### Elemental crystals and their volume per atom and density

The following table gives volume per atom and density for 9 elemental crystals. Each value is a calculated one. The method is PBE+D3, and the program is CP2K.

```
crystal  structure  volume per atom (Å³)  density (g/cm³)
Al             hcp                  16.2             2.77
Ga             bcc                  18.8             6.17
As            R-3m                  20.1             6.18
As            C2/m                  20.1             6.18
Te           Pm-3m                  32.6             6.50
Sb             hcp                  30.1             6.71
In             bcc                  27.1             7.04
Sn             bcc                  27.5             7.16
Lu             hcp                  27.7            10.49
```

Lu has the highest density in the table, 10.49 g/cm³. Al has the lowest, 2.77 g/cm³. In most cases, a higher density comes with a larger volume per atom. Sn and Te break the pattern. The density is 7.16 g/cm³ for Sn and 6.50 g/cm³ for Te. The volume per atom is 27.5 Å³ for Sn and 32.6 Å³ for Te, so that of Sn is smaller. Density equals mean atomic mass over volume per atom. For u and Å³, a factor of 1.6605 converts the result to g/cm³.